# Mean nearest-neighbour distance, maximum zone-centre phonon frequency without LO shift and minimum optical phonon frequency calculated for crystals of space group I-4 that contain phosphorus

The mean nearest-neighbour distance, maximum zone-centre phonon frequency without LO shift and minimum optical phonon frequency of 14 crystals of space group I-4 that contain phosphorus, calculated at the PET-OMat-S level with UPET 0.3.1, are listed in the table.

```json
[
  {"crystal": "LiZnPO4", "mean nearest-neighbour distance (Å)": 1.69, "max. phonon at Γ, no LO shift (cm⁻¹)": 973, "min. optical phonon at Γ (cm⁻¹)": 168},
  {"crystal": "Al5AsP4", "mean nearest-neighbour distance (Å)": 2.39, "max. phonon at Γ, no LO shift (cm⁻¹)": 423, "min. optical phonon at Γ (cm⁻¹)": 137},
  {"crystal": "ZnSi2GeP4", "mean nearest-neighbour distance (Å)": 2.31, "max. phonon at Γ, no LO shift (cm⁻¹)": 457, "min. optical phonon at Γ (cm⁻¹)": 81},
  {"crystal": "SiSnPb2P4", "mean nearest-neighbour distance (Å)": 2.47, "max. phonon at Γ, no LO shift (cm⁻¹)": 454, "min. optical phonon at Γ (cm⁻¹)": 44},
  {"crystal": "Al4GaP5", "mean nearest-neighbour distance (Å)": 2.38, "max. phonon at Γ, no LO shift (cm⁻¹)": 428, "min. optical phonon at Γ (cm⁻¹)": 135},
  {"crystal": "Cd2SiSnP4", "mean nearest-neighbour distance (Å)": 2.39, "max. phonon at Γ, no LO shift (cm⁻¹)": 437, "min. optical phonon at Γ (cm⁻¹)": 61},
  {"crystal": "NaGe2BiP4", "mean nearest-neighbour distance (Å)": 2.46, "max. phonon at Γ, no LO shift (cm⁻¹)": 367, "min. optical phonon at Γ (cm⁻¹)": 75},
  {"crystal": "KGe2BiP4", "mean nearest-neighbour distance (Å)": 2.49, "max. phonon at Γ, no LO shift (cm⁻¹)": 378, "min. optical phonon at Γ (cm⁻¹)": -40},
  {"crystal": "Al5BiP4", "mean nearest-neighbour distance (Å)": 2.42, "max. phonon at Γ, no LO shift (cm⁻¹)": 413, "min. optical phonon at Γ (cm⁻¹)": 96},
  {"crystal": "MgSi2GeP4", "mean nearest-neighbour distance (Å)": 2.34, "max. phonon at Γ, no LO shift (cm⁻¹)": 463, "min. optical phonon at Γ (cm⁻¹)": 102},
  {"crystal": "CdCuGe2P4", "mean nearest-neighbour distance (Å)": 2.35, "max. phonon at Γ, no LO shift (cm⁻¹)": 354, "min. optical phonon at Γ (cm⁻¹)": 77},
  {"crystal": "LiGe2BiP4", "mean nearest-neighbour distance (Å)": 2.43, "max. phonon at Γ, no LO shift (cm⁻¹)": 367, "min. optical phonon at Γ (cm⁻¹)": 56},
  {"crystal": "LiAlSn2P4", "mean nearest-neighbour distance (Å)": 2.44, "max. phonon at Γ, no LO shift (cm⁻¹)": 443, "min. optical phonon at Γ (cm⁻¹)": 87},
  {"crystal": "InGe2BiP4", "mean nearest-neighbour distance (Å)": 2.47, "max. phonon at Γ, no LO shift (cm⁻¹)": 324, "min. optical phonon at Γ (cm⁻¹)": 58}
]
```

As a general tendency, crystals whose mean nearest-neighbour distance is larger have a lower minimum optical phonon frequency. This tendency is not followed by Al5AsP4 and ZnSi2GeP4. Although the mean nearest-neighbour distance of Al5AsP4 is larger (2.39 Å against 2.31 Å), its minimum optical phonon frequency of 137 cm⁻¹ is higher than the 81 cm⁻¹ of ZnSi2GeP4. The upper end of the mean nearest-neighbour distance range is occupied by KGe2BiP4 (2.49 Å) and the lower end by LiZnPO4 (1.69 Å). A close match in mean nearest-neighbour distance between NaGe2BiP4 (2.46 Å) and KGe2BiP4 (2.49 Å) is not reflected in the minimum optical phonon frequency, which amounts to 75 cm⁻¹ and -40 cm⁻¹, respectively. In the series LiGe2BiP4 2.43 Å, NaGe2BiP4 2.46 Å, KGe2BiP4 2.49 Å, where a single element is replaced by the next member down its group, the mean nearest-neighbour distance increases at every step. In the table, imaginary phonon frequencies are reported as negative values. Their presence shows that the structure is not stable in the given form. The synthesisability of these crystals is not addressed by calculations of this type, and a number of them are purely hypothetical.